The table gives calculated values of the formation energies for 10 crystals of space group I-42d. The calculations were done in VASP with RPA@r2SCAN. Before these calculations, the crystal structures were relaxed with r2SCAN, which is another method. It should be said that the mean atomic mass is taken from the formula and not from the calculations.

```
crystal  formation energy (eV/atom)  mean atomic mass (u)
NaBO2                       −2.4154                    16
Al2CO                       −1.4974                    20
LiBS2                       −1.0388                    20
Al2CS                       −0.8482                    25
NaPN2                       −0.6913                    20
CuBS2                       −0.5630                    35
CuPN2                       −0.2063                    31
AgPN2                       −0.0567                    42
B2SeC                       −0.0324                    28
CuAsN2                       0.3863                    42
```

Of the crystals in the table, CuAsN2 has the highest formation energy, at 0.3863 eV/atom, and NaBO2 has the lowest formation energy, at −2.4154 eV/atom. When the crystals are compared, those with a higher formation energy usually also show a higher mean atomic mass, though there may be exceptions. B2SeC departs from this tendency: its formation energy is higher than that of CuBS2 (−0.0324 eV/atom against −0.5630 eV/atom), yet its mean atomic mass is lower (28 u against 35 u). The mean formation energy is −0.1420 eV/atom for the 4 crystals that contain nitrogen and −1.0659 eV/atom for the others.